**A comparison of density of states near the Fermi level and defect formation energy in point defects in crystals that contain titanium**

For each of 19 point defects in crystals that contain titanium, the density of states near the Fermi level and defect formation energy given in the table were obtained from PBEsol calculations carried out with GPAW.

| crystal | crystal structure | defect | DOS within 0.4 eV of the Fermi level (states/eV per atom) | defect formation energy (eV) |
|---|---|---|---|---|
| Ti | fcc | Ti vacancy, cell of 26 atoms | 1.6 | 2.046 |
| Ti2AlMo | Heusler | Ti vacancy, cell of 31 atoms | 0.8 | 3.077 |
| Ti4C3 | C2/m | C vacancy (5-fold site), +3% biaxial strain in the (10-10) plane, cell of 27 atoms | 0.7 | 0.691 |
| HfTi3CN | Amm2 | Ti vacancy (next to 1 C and 2 N), cell of 23 atoms | 0.7 | 4.200 |
| Ti2SiGe | P-6m2 | C interstitial, cell of 37 atoms | 0.6 | 0.046 |
| Ti5Si3C | P6_3/mcm | Si-on-C antisite, cell of 36 atoms | 0.6 | 1.525 |
| TiAlCoRh | P4mm | Al vacancy, cell of 31 atoms | 0.5 | 2.311 |
| Ti2NbWO8 | Cmmm | O vacancy (next to 1 Nb and 2 Ti), cell of 23 atoms | 0.5 | 5.975 |
| Ti3TaAl8 | Imm2 | Al vacancy (site 4 of 8), cell of 23 atoms | 0.5 | 2.359 |
| TiTaAl4 | Imma | Al vacancy (site 1 of 4), cell of 23 atoms | 0.5 | 2.195 |
| TiBeTeC | R3m | Be vacancy, cell of 27 atoms | 0.5 | 0.004 |
| TiAlCu6 | Pmm2 | Al-on-Ti antisite, cell of 32 atoms | 0.4 | -0.557 |
| TiN | rock salt | N vacancy, cell of 31 atoms | 0.4 | -0.954 |
| ZrHfTiN3 | P3m1 | N vacancy (next to 3 Hf and 3 Zr), cell of 23 atoms | 0.4 | 3.573 |
| Ti2Al12WMo | I4/mmm | Mo-on-Ti antisite, cell of 32 atoms | 0.3 | 0.445 |
| TiCoNiSi6 | P3m1 | Ti vacancy, cell of 35 atoms | 0.3 | 3.024 |
| Ti2TaNbSi8 | Cm | Si vacancy (site 5 of 6), cell of 23 atoms | 0.3 | -0.014 |
| ZrTiN2 | P-6m2 | O interstitial, cell of 37 atoms | 0.3 | 0.189 |
| Ti4C3N | Pm-3m | N vacancy, cell of 31 atoms | 0.3 | 3.126 |

Taken across the table, defect formation energy and density of states near the Fermi level vary without any evident pattern between them. Of all entries, the O vacancy in Ti2NbWO8 has the highest defect formation energy and the N vacancy in TiN the lowest defect formation energy, at 5.975 eV and -0.954 eV respectively.

All defects are taken as neutral. Their energies are given for atoms exchanged with the pure elements.